**Table of density and lattice parameter a for crystals of space group P3**

The table gives calculated values for 6 crystals of space group P3. It shows the density and lattice parameter a. We used PET-OMat-S+D3(BJ) in UPET for all of them.

```json
[
  {"crystal": "Ca3Ag3As2P", "density (g/cm³)": 5.7, "a (Å)": 7.079},
  {"crystal": "Cd6Te4SeS", "density (g/cm³)": 5.6, "a (Å)": 7.759},
  {"crystal": "TiPbI3Cl3", "density (g/cm³)": 4.5, "a (Å)": 7.187},
  {"crystal": "AlGaInB3P3N3", "density (g/cm³)": 4.3, "a (Å)": 5.595},
  {"crystal": "Al4TeSe2S", "density (g/cm³)": 3.5, "a (Å)": 6.531},
  {"crystal": "Si3GeO8", "density (g/cm³)": 2.4, "a (Å)": 5.042}
]
```

- The largest lattice parameter a belongs to Cd6Te4SeS, with 7.759 Å. The smallest lattice parameter a belongs to Si3GeO8, with 5.042 Å.
- Crystals with a higher density mostly have a larger lattice parameter a as well. This is a trend, not a strict rule.
- Compare Ca3Ag3As2P with Cd6Te4SeS. The density is higher for Ca3Ag3As2P (5.7 g/cm³) than for Cd6Te4SeS (5.6 g/cm³). But the lattice parameter a of Ca3Ag3As2P (7.079 Å) is smaller than that of Cd6Te4SeS (7.759 Å).